The distance to the site's neighbours, maximum gap near the Fermi level and change in volume per atom of 8 point defects in crystals that contain tellurium are tabulated below. I obtained them from calculations with PBE+D3(BJ), carried out in Quantum ESPRESSO 7.5.

```
crystal,crystal structure,defect,mean distance to neighbours (Å),max. gap near the Fermi level (eV),change in volume (%)
Cd6TeS5,P3m1,16.7% Li,2.46,0.814,-3.231
Cd4TeSe3,Cm,25% Sb,2.81,0.367,-2.724
Bi2Te3,R-3m,25% Pb,3.19,0.266,-1.011
PbBi2Sb2Te7,P3m1,"Cd-doped, cell of 36 atoms",3.05,0.397,-0.701
BiSbTe2S,R3m,25% Pb,2.85,0.483,-0.490
Sb2TeSe2,R-3m,"Pb-doped, cell of 35 atoms",3.10,0.215,0.409
TeSe5,C2,"I-doped, cell of 24 atoms",2.84,0.234,1.562
In4Te2SeS,P3m1,"Sb-doped, cell of 32 atoms",2.79,0.234,1.897
```

The maximum gap near the Fermi level ranges from 0.215 eV for Pb-doped Sb2TeSe2 to 0.814 eV for Cd6TeS5 with 16.7% Li. Crystals with a larger change in volume per atom tend to have a smaller maximum gap near the Fermi level, though not in every case.

An example against the trend: BiSbTe2S with 25% Pb has a larger change in volume per atom than Cd4TeSe3 with 25% Sb, −0.490 % compared with −2.724 %, and still a larger maximum gap near the Fermi level, 0.483 eV compared with 0.367 eV. Mean maximum gap near the Fermi level: 0.263 eV for the 4 crystals that contain selenium, 0.490 eV for the others.